# Films with (11-20) faces: minimum direct gap and ionisation energy

I ran revPBE+D3(BJ) calculations in Quantum ESPRESSO for 6 films with (11-20) faces, and the table gives the resulting minimum direct gap and ionisation energy. The geometries used here come from an earlier relaxation with PBE.

```
crystal             crystal structure                    film  minimum direct gap (eV)  ionisation energy (eV)
MgZnO2(11-20)                   P-6m2                   8.8 Å                    2.361                    4.82
Zn2SeS(11-20)                    P3m1                   9.9 Å                    2.235                    5.82
ZnSe(11-20)                  wurtzite                  10.1 Å                    2.017                    5.71
Mg2Zn2HgTe5(11-20)                R3m                   9.0 Å                    1.603                    5.33
In2SbP(11-20)                     R3m                   6.7 Å                    0.725                    4.78
MgSnTeC(11-20)                      –  8 Å, Te at the surface                    0.394                    4.45
```

Of the crystals listed, Zn2SeS(11-20) has the highest ionisation energy, at 5.82 eV, while MgSnTeC(11-20) has the lowest, at 4.45 eV. Crystals with a higher ionisation energy tend to have a larger minimum direct gap as well, although the trend is not strict. One departure from the trend: ZnSe(11-20) has a higher ionisation energy than MgZnO2(11-20) (5.71 eV versus 4.82 eV), while its minimum direct gap is smaller (2.017 eV versus 2.361 eV). A mean ionisation energy of 4.87 eV is found for the 3 crystals that contain magnesium, compared with 5.44 eV for the remainder.